Calculated distance to the site's neighbours, change in volume per atom and density of states near the Fermi level for point defects in crystals that contain tin

The table holds calculated distance to the site's neighbours, change in volume per atom and density of states near the Fermi level. It covers 11 point defects in crystals that contain tin. The calculations used LDA in CP2K 2026.2.

```
crystal      crystal structure                                              defect  mean distance to neighbours (Å)  change in volume (%)  DOS within 0.4 eV of the Fermi level (states/eV per atom)
Zr4Ge3Sn                  P3m1  16.7% Sb, +2.4% biaxial strain in the (0001) plane                             2.89                 1.971                                                      0.794
Ti2Sn2Te3S5                 Pm                                              20% Cl                             2.74                 3.493                                                      0.353
Ge3Sn2                      Cm                                            12.5% In                             2.70                −0.286                                                      0.120
Si3Ge2SnC2                Pmm2       25% Bi, +3% biaxial strain in the (001) plane                             2.70                 4.222                                                      0.216
MoSnSe4                  P-6m2                          In-doped, cell of 24 atoms                             2.68                −0.414                                                      0.274
SiGeSn2                   P3m1                          As-doped, cell of 32 atoms                             2.66                 0.816                                                      0.180
AgSnSe2                   R-3m                                              25% Ti                             2.63                −2.332                                                      0.301
Si3Sn2Pb3                 P3m1                                             16.7% P                             2.58                 0.619                                                      0.188
GeSn                        Pm                                             6.25% P                             2.53                −0.229                                                      0.112
Si5Sn3                    P3m1                           B-doped, cell of 32 atoms                             2.21                −2.720                                                      0.088
CdSn5O6                   Pmm2                                             16.7% N                             2.17                 1.861                                                      0.161
```

The highest density of states near the Fermi level belongs to Zr4Ge3Sn with 16.7% Sb, at 0.794 states/eV per atom. The lowest density of states near the Fermi level belongs to B-doped Si5Sn3, at 0.088 states/eV per atom. In most cases a higher density of states near the Fermi level goes with a larger distance to the site's neighbours. This is a tendency, not a law. An exception: AgSnSe2 with 25% Ti has a higher density of states near the Fermi level than Ge3Sn2 with 12.5% In (0.301 states/eV per atom against 0.120 states/eV per atom). Its distance to the site's neighbours is smaller all the same (2.63 Å against 2.70 Å). CdSn5O6 with 16.7% N is also an exception. Its density of states near the Fermi level is higher than that of GeSn with 6.25% P, 0.161 states/eV per atom against 0.112 states/eV per atom. Yet its distance to the site's neighbours is smaller: 2.17 Å against 2.53 Å.